Shear modulus and formation energy for a set of crystals that contain yttrium

For 12 crystals that contain yttrium, we collect here the shear modulus and formation energy as obtained from PBE calculations carried out in CP2K 2026.2.

```
crystal,structure,shear modulus (GPa),formation energy (eV/atom)
KYC4,C2/m,19,0.1542
LaYB4C4,P4/m,114,-0.4521
YAlIn2N4,P3m1,44,-0.5937
YAlN2,P4/mmm,132,-1.0689
Y3GaN4,P-43m,33,-1.1031
YScInN3,P3m1,95,-1.1242
YP,zinc blende,9,-1.1632
YN,P6_3/mmc,52,-1.6961
LaYCl6,P-6,17,-2.3937
YTaO4,Cmmm,70,-3.1795
YAlO3,R3m,77,-3.1817
NaYF4,R-3m,30,-3.6508
```

There is no evident connection here between the formation energy and the shear modulus. The shear modulus ranges from 9 GPa for YP to 132 GPa for YAlN2. A similar formation energy does not guarantee a similar shear modulus. For Y3GaN4 and YScInN3, the formation energies are -1.1031 eV/atom and -1.1242 eV/atom, while the shear moduli are 33 GPa and 95 GPa. If we separate the 3 crystals that contain aluminium from the rest, their mean shear modulus is 84 GPa, against 49 GPa for the others.